Calculated densities of states near the Fermi level across crystals that contain tantalum

For 10 crystals that contain tantalum, we calculated densities of states near the Fermi level with RPBE as implemented in GPAW 26.7.0, and the results are collected below. Before these calculations, the crystal structures were relaxed with a different method, PBE. Unlike the other columns, the mean atomic mass needs no calculation, since the formula fixes it.

| crystal | mean atomic mass (u) | DOS within 0.2 eV of the Fermi level (states/eV per atom) |
|---|---|---|
| Ti5TaC4 (P3m1) | 47 | 0.50 |
| TaVS5 (I4mm) | 56 | 0.59 |
| Ba2TiTaO6 (P4/mmm) | 60 | 0.24 |
| Ba2TaFeO6 (P4/mmm) | 61 | 0.23 |
| Ba2TaRuO6 (P4/mmm) | 65 | 0.29 |
| TaW3N4 (P-3m1) | 99 | 0.30 |
| Ta2ZnSi (Pmmm) | 114 | 0.46 |
| Ta2ZnGe (Pmmm) | 125 | 0.48 |
| Ta2ZnSn (Pmmm) | 136 | 0.52 |
| Ta2ZnPb (Pmmm) | 159 | 0.58 |

In this table, the density of states near the Fermi level and the mean atomic mass show no clear relation to each other. At one end of the density of states near the Fermi level range we find TaVS5 with 0.59 states/eV per atom, and at the other end Ba2TaFeO6 with 0.23 states/eV per atom. In the series Ta2ZnSi 0.46 states/eV per atom, Ta2ZnGe 0.48 states/eV per atom, Ta2ZnSn 0.52 states/eV per atom, Ta2ZnPb 0.58 states/eV per atom, only one element changes, moving down its group, and the density of states near the Fermi level rises at every step. Taking the 3 crystals that contain oxygen on their own gives a mean density of states near the Fermi level of 0.25 states/eV per atom, against 0.49 states/eV per atom for the others.